For 8 point defects in crystals that contain phosphorus I calculated the density of states near the Fermi level, change in volume per atom, distance to the site's neighbours and substitution energy with r2SCAN, using the unnamed plane-wave code, and collected the results in the table below.

```
crystal    crystal structure                      defect  DOS within 0.4 eV of the Fermi level (states/eV per atom)  change in volume (%)  mean distance to neighbours (Å)  substitution energy (eV)
MoP                  WC type  Sb-doped, cell of 36 atoms                                                        0.4                   2.7                            2.618                      5.54
Th4AsP3                Im-3m  Sn-doped, cell of 32 atoms                                                        0.7                   1.5                            3.178                      2.53
GaPt5P                P4/mmm  Pb-doped, cell of 28 atoms                                                        0.2                   2.2                            2.886                      1.75
TaNbAsP                 Imm2  Ge-doped, cell of 36 atoms                                                        0.2                   0.1                            2.615                      1.14
In3Sb2P                 P3m1  Sn-doped, cell of 24 atoms                                                        0.1                   1.1                            2.843                      0.88
Ti5Ni4P4                I4/m  Co-doped, cell of 26 atoms                                                        0.7                  -0.2                            2.548                      0.35
Hf4BiAsP2              P-6m2  Ti-doped, cell of 32 atoms                                                        0.3                  -0.7                            2.482                      0.12
MoP2                  Cmc2_1  Ti-doped, cell of 36 atoms                                                        0.2                   0.5                            2.516                     -0.60
```

In this set, Sn-doped Th4AsP3 has the largest distance to the site's neighbours, 3.178 Å, and Ti-doped Hf4BiAsP2 the smallest, 2.482 Å. There is a general tendency for the substitution energy to be higher when the distance to the site's neighbours is larger, but it is a tendency, not a strict rule. Compare Pb-doped GaPt5P with Sb-doped MoP. Although Pb-doped GaPt5P has the larger distance to the site's neighbours, 2.886 Å against 2.618 Å, its substitution energy of 1.75 eV is lower than that of Sb-doped MoP, 5.54 eV. The defects are neutral, and their energies are for atoms exchanged with the pure elements.